Calculated minimum direct gaps for crystals that contain copper

This brief covers 8 crystals that contain copper. The minimum direct gaps in the table come from my PBEsol calculations in FLEUR. The crystal structures were relaxed beforehand with HSE06. The column for mean atomic mass is derived from each formula, not computed.

| crystal | structure | mean atomic mass (u) | minimum direct gap (eV) |
|---|---|---|---|
| NbCuN2 | R-3m | 46 | 0.691 |
| Cu2O | Pn-3m | 48 | 0.465 |
| Ga2CuPS2 | I-4m2 | 50 | 0.364 |
| Zn2InCuS4 | I-42m | 55 | 0.716 |
| Cu3P | ReO3 type | 55 | 0.586 |
| AlCuSe2 | I-42d | 62 | 0.894 |
| Sr2CuAuO4 | C2/m | 62 | 1.285 |
| Cu3As | ReO3 type | 66 | 0.862 |

Crystals with a higher mean atomic mass mostly have a larger minimum direct gap as well, though not in every case. I note an exception in Ga2CuPS2 and NbCuN2. The mean atomic mass is 50 u for Ga2CuPS2 and 46 u for NbCuN2, and the minimum direct gap is 0.364 eV and 0.691 eV, so the minimum direct gap of Ga2CuPS2 is smaller. Sr2CuAuO4 has the largest minimum direct gap here (1.285 eV), while Ga2CuPS2 has the smallest (0.364 eV).